The table covers 8 crystals of space group P4/nmm. Their effective electron mass and minimum direct gap were not measured but calculated, using PBEsol as implemented in FLEUR. All crystal structures came from an earlier relaxation with r2SCAN. The mean atomic mass in the table was not a result of the calculations but followed from the formula.

| crystal | mean atomic mass (u) | electron mass (mₑ) | minimum direct gap (eV) |
|---|---|---|---|
| KMgBi | 90.79 | 0.05 | 0.4 |
| PbClF | 87.22 | 0.43 | 3.3 |
| CsMgBi | 122.06 | 0.07 | 0.5 |
| CsMgSb | 92.99 | 0.29 | 0.9 |
| TlAgTe | 146.62 | 0.15 | 0.8 |
| LaTeCl | 100.65 | 0.43 | 0.6 |
| PbBrCl | 107.52 | 0.47 | 2.7 |
| RbMgSb | 77.18 | 0.17 | 1.1 |

Where the minimum direct gap was larger, the effective electron mass was mostly larger too. An example that did not follow was RbMgSb against LaTeCl. The minimum direct gap was 1.1 eV for RbMgSb and 0.6 eV for LaTeCl, yet the effective electron mass of RbMgSb (0.17 mₑ) was smaller than that of LaTeCl (0.43 mₑ). The 3 crystals that contain chlorine had a mean effective electron mass of 0.44 mₑ, the others one of 0.15 mₑ. The effective electron mass ranged from 0.05 mₑ for KMgBi to 0.47 mₑ for PbBrCl.